## Data memo: net spin moments per atom of crystals that contain silver

Scope: 10 crystals that contain silver. Quantities: net spin moments per atom. Method: WC, run in FLEUR MaX-R8.1. The geometries used here come from an earlier relaxation with PBE. No calculation is needed for the mean atomic mass, which follows from the formula.

| crystal | structure | net moment per atom (μB) | mean atomic mass (u) |
|---|---|---|---|
| LiNi2AgO4 | P2/m | 0.2 | 37.02 |
| Co10NiAg | P3m1 | 1.4 | 62.99 |
| AlCo2Ag | P-6m2 | 0.5 | 63.18 |
| LuFeAg2O4 | C2/m | 0.6 | 63.82 |
| LuAg2RuO4 | C2/m | 0.1 | 69.47 |
| CoAg | P4/nmm | 0.9 | 83.40 |
| CoAg | R-3m | 0.9 | 83.40 |
| Nb3CoAgMo3 | R3 | 0.2 | 91.67 |
| Cd3CoAgRu3 | P4mm | 0.3 | 100.91 |
| EuAgPdAs2 | P4/nmm | 1.4 | 103.22 |

Mean net spin moment per atom: 0.3 μB for the 3 crystals that contain oxygen, 0.8 μB for the rest. No clear relation between the net spin moment per atom and the mean atomic mass is apparent in these data.